The table holds 7 point defects in crystals that contain lead. It lists their gap between filled and empty levels and maximum atomic spin moment. VASP was used to compute these with HSE06. All structures had been relaxed with r2SCAN before this step.

<table>
<tr><th>crystal</th><th>crystal structure</th><th>defect</th><th>gap between filled and empty levels (eV)</th><th>max. spin moment of an atom (μB)</th></tr>
<tr><td>PbSe2</td><td>I4/mcm</td><td>25% V</td><td>0.00</td><td>2.518</td></tr>
<tr><td>Pb2TeS</td><td>R-3m</td><td>14.3% As</td><td>0.00</td><td>0.066</td></tr>
<tr><td>GaPbBO4</td><td>Pnma</td><td>Ga vacancy, cell of 27 atoms</td><td>0.00</td><td>0.659</td></tr>
<tr><td>SnPb4TeSe4</td><td>R3m</td><td>Se-on-Pb antisite (site 3 of 4), cell of 30 atoms</td><td>0.28</td><td>0.635</td></tr>
<tr><td>PbO2</td><td>Pbcn</td><td>Al-doped, cell of 24 atoms</td><td>0.65</td><td>0.448</td></tr>
<tr><td>PbTiO3</td><td>P4mm</td><td>Cr-doped, cell of 40 atoms</td><td>1.50</td><td>2.080</td></tr>
<tr><td>Ba2ZrPbO6</td><td>I4/m</td><td>8.33% N</td><td>2.01</td><td>0.590</td></tr>
</table>

Knowing the gap between filled and empty levels does not help to predict the maximum atomic spin moment for these crystals. Split the table by whether the crystals contain oxygen. The 4 that do have a mean gap between filled and empty levels of 1.04 eV. The rest have 0.09 eV.